### Layer spacing and interlayer binding energy for a set of sheets that contain sulfur

I ran PET-MAD-S 1.6+D3(BJ) calculations in UPET 0.3.1 for 14 sheets that contain sulfur, and the table below gives the layer spacing and interlayer binding energy that came out of them.

| crystal | form | layer spacing (Å) | binding energy of the two layers (J/m²) |
|---|---|---|---|
| GaS | turned 180°, S over S | 8.321 | 0.1709 |
| PtS2 | turned 180°, S over S | 6.063 | 0.2243 |
| ZrS2 | turned 180°, S over S | 6.325 | 0.2349 |
| MoS2 | turned 180°, S over S | 6.661 | 0.2755 |
| SnSeS | turned 180°, Se over Sn | 6.078 | 0.2839 |
| GaInS2 | turned 180°, S over a hollow | 7.897 | 0.2920 |
| GaInSeS | turned 180°, S over Ga | 8.091 | 0.2995 |
| Bi2Te2S | turned 180°, Te over S | 10.215 | 0.3152 |
| Bi2S3 | turned 180°, S over Bi | 9.318 | 0.3222 |
| HfSeS | parallel, S over Hf | 6.114 | 0.3252 |
| ZrSeS | turned 180°, Se over Zr | 6.060 | 0.3343 |
| BiSbS3 | turned 180°, S over Bi | 9.249 | 0.3365 |
| As2Te2S | parallel, Te over As | 9.812 | 0.3458 |
| WS2 | parallel, S over W | 6.144 | 0.4792 |

As far as this table goes, the interlayer binding energy shows no clear dependence on the layer spacing. The layer spacing ranges from 6.060 Å for ZrSeS up to 10.215 Å for Bi2Te2S.